The table below collects the calculated maximum gap near the Fermi level and change in volume per atom of 9 arsenic-doped crystals that contain sulfur, obtained with r2SCAN+D3(BJ) in VASP 6.6.1.

| crystal | crystal structure | defect | max. gap near the Fermi level (eV) | change in volume (%) |
|---|---|---|---|---|
| Ga4Se3S | Pm | As-doped, cell of 32 atoms | 1.19 | -1.12 |
| W2Te2SeS | P3m1 | As-doped, cell of 24 atoms | 0.33 | 0.03 |
| Sn4SeS7 | P3m1 | As-doped, cell of 36 atoms | 0.36 | -0.10 |
| WMoSe2S2 | P3m1 | As-doped, cell of 24 atoms | 0.81 | -0.77 |
| GaS | P6_3/mmc | As-doped, cell of 32 atoms | 1.35 | 0.44 |
| Mo2TeSeS2 | P3m1 | As-doped, cell of 24 atoms | 0.32 | -1.08 |
| WSeS | P-3m1 | As-doped, cell of 24 atoms | 0.78 | -0.73 |
| W4TeSe4S3 | P3m1 | As-doped, cell of 36 atoms | 0.25 | -0.25 |
| Ga3Se2S | P3m1 | As-doped, cell of 36 atoms | 0.85 | -0.57 |

In this table the change in volume per atom and the maximum gap near the Fermi level show no clear relation. Averaged over the 3 crystals that contain gallium, the maximum gap near the Fermi level comes to 1.13 eV, while the others average 0.48 eV.